### Table: change in volume per atom and distance to the site's neighbours for point defects in crystals that contain nitrogen

The table below lists the change in volume per atom and distance to the site's neighbours of 8 point defects in crystals that contain nitrogen, all calculated with PET-OMat-S in UPET.

\begin{tabular}{lrrrr}
\hline
crystal & crystal structure & defect & change in volume (\%) & mean distance to neighbours (Å) \\
\hline
Al2In6AsN7 & Cm & Mg-doped, cell of 32 atoms & -1.16 & 2.1243 \\
Cu2NF & P-4m2 & 25\% C & -0.99 & 1.8931 \\
Zr3Ti3C2N4 & Pmm2 & 8.33\% Hf & -0.17 & 2.2160 \\
BN & Cmc2\_1 & O-doped, +1.6\% biaxial strain in the (11-20) plane, cell of 32 atoms & -0.03 & 1.6667 \\
HfN & rock salt & Rh-doped, cell of 32 atoms & 0.09 & 2.3356 \\
Si3GeSn2N8 & Pm & Sb-doped, cell of 28 atoms & 0.15 & 2.0097 \\
AlN & zinc blende & 12.5\% Co & 0.63 & 1.9488 \\
Ti5In2CoN2 & I4/mmm & 20\% Zr & 4.36 & 2.2765 \\
\hline
\end{tabular}

The distance to the site's neighbours and the change in volume per atom show no obvious trend against each other in this set. Rh-doped HfN comes out with the largest distance to the site's neighbours, at 2.3356 Å, while O-doped BN has the smallest distance to the site's neighbours, at 1.6667 Å.